The data set covers 17 films with (11-20) faces. For each of them the electron affinity and minimum direct gap were calculated in GPAW with PBEsol, and the results are listed in the table.

```
crystal              crystal structure                    film  electron affinity (eV)  minimum direct gap (eV)
SrCaF4(11-20)                     R-3m                   5.9 Å                   0.956                    5.405
CaHfO2F2(11-20)                    R3m                   3.7 Å                   1.548                    4.358
Ge(11-20)                     P6_3/mmc         4.0 Å, H-capped                   2.710                    2.981
AgHF2(11-20)                      R-3m                   5.6 Å                   3.926                    1.987
AlAuTe2(11-20)                     R3m                   4.5 Å                   3.539                    1.981
MgZn3O4(11-20)                    P3m1                   6.5 Å                   4.148                    1.794
Mg2AsI(11-20)                     P3m1                   8.2 Å                   3.700                    1.315
CuCl(11-20)                   wurtzite                   9.3 Å                   3.953                    1.279
NaS(11-20)                    P6_3/mmc                  11.1 Å                   2.917                    1.219
GaAs(11-20)                   wurtzite                  12.0 Å                   3.952                    1.163
Ga2In2Sb3As(11-20)                   –  9 Å, As at the surface                   3.894                    1.075
ZnHgTeSe(11-20)                    R3m                   6.5 Å                   4.273                    1.025
HfSiC2(11-20)                      R3m                   8.2 Å                   3.115                    0.828
GaInN2(11-20)                     P3m1                   8.4 Å                   4.693                    0.770
Zn2Si2Sb2AsP(11-20)                  –   8 Å, P at the surface                   4.616                    0.637
GaInTe2(11-20)                    R-3m                   4.2 Å                   4.797                    0.390
VInC2(11-20)                       R3m                   8.5 Å                   3.992                    0.336
```

The minimum direct gap ranges from 0.336 eV for VInC2(11-20) up to 5.405 eV for SrCaF4(11-20). The electron affinities and minimum direct gaps in the table broadly move in opposite directions, so that a crystal with a larger electron affinity usually has a smaller minimum direct gap. One departure from this trend is MgZn3O4(11-20): its electron affinity of 4.148 eV is larger than that of HfSiC2(11-20) (3.115 eV), yet its minimum direct gap, 1.794 eV, is larger than the 0.828 eV of HfSiC2(11-20). The 3 crystals that contain fluorine have a mean minimum direct gap of 3.917 eV, compared with 1.200 eV for the rest.